Table of band gaps: crystals of space group R-3c that contain oxygen

For 6 crystals of space group R-3c that contain oxygen, the band gaps below were computed with optB88-vdW using SIESTA. Each structure was first relaxed with PBEsol. Mean atomic mass comes from the formula, not from the calculations.

| crystal | band gap (eV) | mean atomic mass (u) |
|---|---|---|
| YAlO3 | 5.135 | 32.8 |
| LaInO3 | 3.027 | 60.3 |
| LiNbO3 | 2.471 | 29.6 |
| Cr2O3 | 1.531 | 30.4 |
| Ti2O3 | 0.000 | 28.7 |
| V2O3 | 0.000 | 30.0 |

With mean atomic mass 29.6 u for LiNbO3 and 30.0 u for V2O3, the two are close, yet their band gaps differ clearly: 2.471 eV against 0.000 eV. The band gap mostly rises with the mean atomic mass: a higher mean atomic mass tends to come with a larger band gap. Compare LaInO3 and YAlO3: the mean atomic mass is 60.3 u against 32.8 u, so higher for LaInO3, but the band gap of LaInO3, 3.027 eV, is smaller than the 5.135 eV of YAlO3.